### Bulk modulus, maximum zone-centre phonon frequency without LO shift, formation energy and Young's modulus for a set of crystals that contain tellurium

For 6 crystals that contain tellurium, the table gives bulk modulus, maximum zone-centre phonon frequency without LO shift, formation energy and Young's modulus. The values come from PET-MAD-S 1.6+D3(BJ) calculations that I run in UPET.

```
crystal	structure	bulk modulus (GPa)	max. phonon at Γ, no LO shift (cm⁻¹)	formation energy (eV/atom)	Young's modulus (GPa)
Bi2Sb2Te5Se	Cm	28.6	173.3	-0.237	40
BiSb3Te3Se3	Pm	29.8	184.3	-0.275	45
Ga2TeSe	R3m	28.5	295.4	-0.536	46
Mo4Te3Se5	P3m1	41.3	344.4	-0.565	72
Al8Te3Se3S2	Pm	27.4	442.9	-0.699	40
Mg2HgTe2Se	Imm2	40.9	296.2	-0.833	35
```

- The maximum zone-centre phonon frequency without LO shift is highest for Al8Te3Se3S2, at 442.9 cm⁻¹, and lowest for Bi2Sb2Te5Se, at 173.3 cm⁻¹.
- I see a tendency for the maximum zone-centre phonon frequency without LO shift to be lower in crystals whose formation energy is higher.
- Compare Mo4Te3Se5 with Mg2HgTe2Se. The formation energy is -0.565 eV/atom for Mo4Te3Se5 and -0.833 eV/atom for Mg2HgTe2Se. The maximum zone-centre phonon frequency without LO shift is 344.4 cm⁻¹ and 296.2 cm⁻¹. So Mo4Te3Se5 has the higher formation energy and yet the higher maximum zone-centre phonon frequency without LO shift.

Whether all of these crystals can be made is not something these calculations show, and some exist only on paper.